## Crystals of space group C2/m that contain oxygen: band gaps

The following 9 crystals of space group C2/m that contain oxygen were calculated with PBE in SIESTA 5.4.2, and the table gives their band gaps. The input structures were relaxed with PBEsol prior to this work. Mean atomic masses in the table are derived from the formulae, not from the calculations.

| crystal | band gap (eV) | mean atomic mass (u) |
|---|---|---|
| Li3NbV3O8 | 0.00 | 26.3 |
| NbO2 | 0.00 | 41.6 |
| Co3PdPt2O6 | 0.00 | 64.1 |
| FeAgPd2O4 | 0.00 | 55.1 |
| Ba2Bi2Se3O2 | 1.41 | 106.8 |
| Ga2O3 | 2.20 | 37.5 |
| HfTiO4 | 2.75 | 48.4 |
| Ba2LaTaO6 | 3.62 | 69.1 |
| Al2O3 | 4.58 | 20.4 |

Sorting the crystals by band gap gives no systematic ordering of the mean atomic mass.